Table of ionisation energy, band gap and electron affinity for films that contain bismuth

Below are 10 films that contain bismuth with their ionisation energy, band gap and electron affinity. The values come from calculations with HSE06, run in the unnamed plane-wave code. The structures were relaxed with r2SCAN before these calculations.

```
crystal           crystal structure    film  ionisation energy (eV)  band gap (eV)  electron affinity (eV)
Na3Bi(110)                    Fm-3m  10.8 Å                    3.32            0.2                   3.098
LaNiBi(110)            half-Heusler  11.7 Å                    3.51            0.4                   3.091
Sr2Ca2BiSbO(100)               I4mm   9.5 Å                    2.84            0.4                   2.417
Ga4CdBi4S(010)                  R3m   6.6 Å                    4.65            0.7                   3.954
BiAsSe(110)                    Pnma   3.5 Å                    5.38            0.8                   4.527
InBiS2(010)                  P2_1/m  11.1 Å                    5.43            0.9                   4.525
Sc2BiP(11-20)              P6_3/mmc   3.8 Å                    5.84            1.4                   4.439
In3BiS6(010)                 P2_1/m   7.7 Å                    6.71            2.2                   4.531
Ba2FeBiO6(110)                Fm-3m   5.8 Å                    6.40            2.3                   4.130
MoBiF6(10-10)                   R-3   4.9 Å                    6.34            3.2                   3.176
```

- MoBiF6(10-10) has the largest band gap in the table, 3.2 eV. Na3Bi(110) has the smallest band gap, 0.2 eV.
- The band gap and the ionisation energy tend to go together. A larger band gap usually comes with a higher ionisation energy.
- An exception is MoBiF6(10-10). It has a larger band gap than In3BiS6(010) (3.2 eV and 2.2 eV), yet a lower ionisation energy (6.34 eV and 6.71 eV).